## Calculated change in volume per atom, distance to the site's neighbours and maximum gap near the Fermi level for point defects in crystals that contain silicon

Listed are 9 point defects in crystals that contain silicon. For each, change in volume per atom, distance to the site's neighbours and maximum gap near the Fermi level were calculated with GFN1-xTB, using tblite.

```
crystal  crystal structure                                          defect  change in volume (%)  mean distance to neighbours (Å)  max. gap near the Fermi level (eV)
Si2Ge                   Cm                                         12.5% P                 −2.48                           2.4023                               0.234
TiSi4C5                R3m                       P-doped, cell of 40 atoms                 −0.82                           1.8835                               0.881
SiGe                  Imm2                                          20% As                 −0.48                           2.5188                               0.438
SiC                   Imm2  12.5% N, −3% biaxial strain in the (110) plane                  0.07                           1.8927                               1.086
Si2GeN4                 Cc                      Ga-doped, cell of 28 atoms                  1.00                           1.9655                               3.473
Si5SnC6               P3m1                      Sb-doped, cell of 48 atoms                  1.03                           2.2050                               1.171
Si2GeC3               P3m1                      Ga-doped, cell of 24 atoms                  1.63                           2.1049                               1.231
Si7SnC8                 Cm                                        7.14% Bi                  2.23                           2.1779                               1.826
Si6SnC7                R3m                                         4.76% P                  2.45                           2.2402                               1.239
```

Among the crystals listed, change in volume per atom is largest for Si6SnC7 with 4.76% P and smallest for Si2Ge with 12.5% P, with 2.45 % and −2.48 % respectively. A larger maximum gap near the Fermi level mostly goes with a larger change in volume per atom. Ga-doped Si2GeN4 departs from the tendency relative to Ga-doped Si2GeC3: maximum gap near the Fermi level 3.473 eV against 1.231 eV, change in volume per atom 1.00 % against 1.63 %. Its change in volume per atom is thus smaller although its maximum gap near the Fermi level is larger.